For 9 crystals that contain oxygen we compute the band gaps with LDA, using FLEUR, and collect the results in the table below. We take the crystal structures from relaxations carried out beforehand with PBE+D3(BJ). The calculations do not produce the mean atomic mass. We obtain it from the formula.

```
crystal,structure,band gap (eV),mean atomic mass (u)
AlClO,Pmmn,5.47,26
CuScO2,P4/mmm,0.00,35
ZnO,P4_2/mnm,0.73,41
LiLaSO,P4/nmm,2.99,48
ZnSnO2,P4mm,1.43,54
AlBiO3,R3m,2.37,57
LuScI2O2,P4mm,1.97,84
LaYI2O2,Imma,3.39,86
CdPbO2,Pmma,0.00,88
```

Knowing the band gap of a crystal in this table tells little about its mean atomic mass.